### Calculated effective electron mass, mean nearest-neighbour distance and effective hole mass of crystals of four elements

We calculate the effective electron mass, mean nearest-neighbour distance and effective hole mass of 16 crystals of four elements. We use r2SCAN+SOC and run the calculations in the unnamed plane-wave code. The table below shows the results.

\begin{tabular}{lrrrr}
\hline
crystal & structure & electron mass (mₑ) & mean nearest-neighbour distance (Å) & hole mass (mₑ) \\
\hline
CdHgSnSe3 & P3m1 & 0.2 & 2.6944 & 0.5 \\
ScIn2BN4 & P3m1 & 0.2 & 1.9192 & 0.5 \\
CdAg2SiTe4 & I-42m & 0.1 & 2.6441 & 0.1 \\
Cd2SiGeP4 & I-4 & 0.3 & 2.3433 & 0.3 \\
TiSnPb2O6 & Fm-3m & 0.3 & 2.1417 & 0.6 \\
B3SbAsP & P3m1 & 0.3 & 2.0403 & 0.2 \\
La2BeSb2Te & P-6m2 & 0.6 & 2.7611 & 0.4 \\
WMoSn2O10 & Pm & 1.5 & 1.8393 & 4.8 \\
BeCdHgSe3 & P3m1 & 0.1 & 2.4369 & 0.2 \\
Al3AgAs2Se2 & P-4m2 & 0.2 & 2.4641 & 0.4 \\
ZnAlPSe & R3m & 0.4 & 2.3709 & 0.3 \\
Sn4TeSeS6 & R3m & 0.4 & 2.6233 & 0.7 \\
MgCu2SiSe4 & I-42m & 0.2 & 2.3658 & 0.4 \\
MgCdHgSe3 & P3m1 & 0.1 & 2.6188 & 0.2 \\
Th2BrN2Cl & P4mm & 0.7 & 2.6599 & 1.1 \\
Th2BrN2Cl & P2\_1/m & 0.7 & 2.6419 & 1.2 \\
\hline
\end{tabular}

The table shows a trend. The effective electron mass is usually larger in crystals whose effective hole mass is larger. ZnAlPSe has an effective hole mass of 0.3 mₑ and an effective electron mass of 0.4 mₑ. CdHgSnSe3 has a larger effective hole mass, 0.5 mₑ. Its effective electron mass, 0.2 mₑ, is nonetheless smaller. This pair goes against the trend. The mean effective hole mass is 1.6 mₑ for the 4 crystals that contain tin and 0.4 mₑ for all others. Calculations like these leave open whether each crystal can actually be made. A few may exist only on paper.